## Density and mean nearest-neighbour distance of crystals that contain bismuth

Calculated values only: density and mean nearest-neighbour distance of 10 crystals that contain bismuth, obtained with CP2K at the LDA level.

```
crystal            density (g/cm³)  mean nearest-neighbour distance (Å)
AgBiPI (R3m)                   7.8                                 2.78
Bi2AsSeCl (I-4m2)              7.6                                 2.97
Zr4Bi4C (I4/mmm)               7.3                                 2.66
InCuBi (I4mm)                  9.9                                 2.84
Bi5SbTe9 (Cm)                  7.8                                 3.07
NiBi (NiAs type)              12.1                                 2.61
BiSb7 (R3m)                    7.2                                 2.91
Sc2GaBiO6 (Cm)                 6.7                                 2.03
AlIn3Bi2Sb2 (Cm)               6.4                                 2.75
Bi4Se5S (C2/m)                 7.8                                 2.87
```

Of all entries, NiBi has the highest density (12.1 g/cm³) and AlIn3Bi2Sb2 the lowest (6.4 g/cm³). No clear relation between density and mean nearest-neighbour distance shows up in this table. Usually LDA underestimates volumes a little, so the densities are a little high.